The table below gives change in volume per atom and substitution energy for 12 sulfur-doped crystals. All values were obtained from SevenNet-l3i5 calculations carried out in SevenNet.

| crystal | crystal structure | defect | change in volume (%) | substitution energy (eV) |
|---|---|---|---|---|
| CaF2 | fluorite | S-doped, cell of 24 atoms | 6.2 | 6.6 |
| TiAl2O5 | Cmcm | S-doped, cell of 48 atoms | 4.4 | 4.5 |
| La2BiO2 | I4/mmm | S-doped, cell of 25 atoms | 3.3 | 3.6 |
| Sr2MgReO6 | Fm-3m | S-doped, cell of 40 atoms | 3.3 | 3.6 |
| Ti2O | CdI2 type | S-doped, cell of 27 atoms | 2.4 | 3.4 |
| La3AlO | Pm-3m | S-doped, cell of 40 atoms | 3.7 | 3.2 |
| ScAl2N3 | P-3m1 | S-doped, cell of 36 atoms | 4.6 | 2.5 |
| ScGaN2 | R-3m | S-doped, cell of 28 atoms | 5.2 | 0.8 |
| BaPtP | P2_13 | S-doped, cell of 24 atoms | 0.9 | −0.2 |
| ThBaTe4 | C2/m | S-doped, cell of 36 atoms | −1.0 | −0.3 |
| Zr2AlC | P6_3/mmc | S-doped, cell of 32 atoms | 1.4 | −1.1 |
| Al3AsN2 | Imm2 | S-doped, cell of 30 atoms | −0.5 | −1.2 |

The values of the substitution energy span a range between S-doped Al3AsN2, at −1.2 eV, and S-doped CaF2, at 6.6 eV. Crystals with a higher substitution energy tend to have a larger change in volume per atom as well, although the trend is not strict. Compared with S-doped ScGaN2, S-doped La2BiO2 has a higher substitution energy (3.6 eV versus 0.8 eV) but a change in volume per atom that is smaller (3.3 % versus 5.2 %), contrary to the general tendency. Defect energies are for neutral defects, with atoms exchanged with the pure elements.